**Density, formation energy and mean nearest-neighbour distance of crystals that contain carbon: calculated values**

The density, formation energy and mean nearest-neighbour distance of 17 crystals that contain carbon are given below. These values come from calculations with PBE in VASP 6.6.1. One column is not a calculated result. The mean atomic mass follows from the formula of each crystal.

```
crystal	structure	density (g/cm³)	mean atomic mass (u)	formation energy (eV/atom)	mean nearest-neighbour distance (Å)
LaZn3C2	P6/mmm	7.079	59.85	0.6389	2.42
Ge3Pb3C2	R3m	8.091	107.94	0.5752	2.31
Hf2TaNbC4	Imma	11.909	84.86	-0.8479	2.26
Hf2NbC2N	I4mm	11.408	81.32	-1.1529	2.26
TaAlSiC	R3m	7.729	62.01	-0.2003	2.26
Zr2Ta4WC7	Cm	12.040	83.87	-0.6388	2.22
TiTa2WC2N2	P3m1	12.338	80.71	-0.5858	2.21
Hf2VC3	P2_1/m	10.822	73.99	-0.7534	2.20
Ta4V3C7	R-3m	11.032	68.62	-0.5434	2.16
Ge3C	P6_3mc	5.320	57.48	0.5600	2.16
Si6Ge3PbC4	R3m	5.023	45.83	0.1819	2.10
Ti2Mo2CN	I-4m2	6.807	52.28	-0.6067	2.03
SiSnC	Pm	4.869	52.94	0.6134	2.00
Si3SnC2	Cm	3.866	37.83	0.5474	1.98
Ru2B3C	Pmn2_1	7.667	41.10	0.0232	1.87
YFeNi4C8	F-43m	5.391	33.97	0.8162	1.86
SiC2	Imm2	3.255	17.37	0.1722	1.69
```

- Look at the column for the mean nearest-neighbour distance. Its largest entry, 2.42 Å, is that of LaZn3C2. Its smallest entry, 1.69 Å, is that of SiC2.
- A tendency appears when we sort by the mean atomic mass. As the mean atomic mass becomes higher, the mean nearest-neighbour distance mostly becomes larger.
- An example against the trend is Zr2Ta4WC7 compared with LaZn3C2. With 83.87 u against 59.85 u, Zr2Ta4WC7 has the higher mean atomic mass. Its mean nearest-neighbour distance, however, is smaller: 2.22 Å against 2.42 Å.
- We find the same kind of exception for TiTa2WC2N2 and TaAlSiC. Here TiTa2WC2N2 has the higher mean atomic mass, 80.71 u compared with 62.01 u. Its mean nearest-neighbour distance should then follow the tendency. Instead, the mean nearest-neighbour distance of TiTa2WC2N2 is smaller, at 2.21 Å compared with 2.26 Å for TaAlSiC.